Computed substitution energy, change in volume per atom, maximum atomic spin moment and distance to the site's neighbours for vanadium-doped crystals

The values in the table below are the substitution energy, change in volume per atom, maximum atomic spin moment and distance to the site's neighbours of 11 vanadium-doped crystals, calculated with PBEsol using VASP.

```
crystal     crystal structure                     defect  substitution energy (eV)  change in volume (%)  max. spin moment of an atom (μB)  mean distance to neighbours (Å)
ScN                 rock salt  V-doped, cell of 32 atoms                     1.940                 −2.12                               0.3                             2.13
CdCu2SnSe4              I-42m  V-doped, cell of 32 atoms                    −0.002                 −2.03                               1.2                             2.36
ZnSnP2                  I-42d  V-doped, cell of 32 atoms                     0.737                 −1.72                               1.0                             2.31
MoO3                ReO3 type  V-doped, cell of 32 atoms                     0.989                 −1.07                               0.0                             1.87
CeZrNi4                 F-43m  V-doped, cell of 24 atoms                     0.847                 −0.97                               2.2                             2.89
HfTi2N3                 P-3m1  V-doped, cell of 24 atoms                     1.598                 −0.70                               0.3                             2.13
Ti3CoCuRu                P4mm  V-doped, cell of 24 atoms                     0.956                 −0.63                               0.3                             2.74
Ti2MnNiO6                  R3  V-doped, cell of 40 atoms                     1.899                 −0.56                               4.2                             1.94
AlP               zinc blende  V-doped, cell of 54 atoms                     1.702                  0.00                               1.7                             2.35
MgCr5Se8                F-43m  V-doped, cell of 28 atoms                    −0.303                  0.18                               3.6                             2.43
TiSiO4                  F-43m  V-doped, cell of 24 atoms                     1.935                  3.23                               0.7                             1.75
```

The distance to the site's neighbours and the substitution energy broadly run against each other here, so that a larger distance to the site's neighbours usually comes with a lower substitution energy. An example that does not follow the pattern is V-doped ScN, whose distance to the site's neighbours of 2.13 Å exceeds the 1.87 Å of V-doped MoO3, while the substitution energy of V-doped ScN (1.940 eV) is higher than that of V-doped MoO3 (0.989 eV). Of all the crystals in the table, V-doped CeZrNi4 has the largest distance to the site's neighbours, at 2.89 Å, while V-doped TiSiO4 has the smallest, at 1.75 Å.

The defects considered are neutral, and the energies are for exchanging atoms with the pure elements.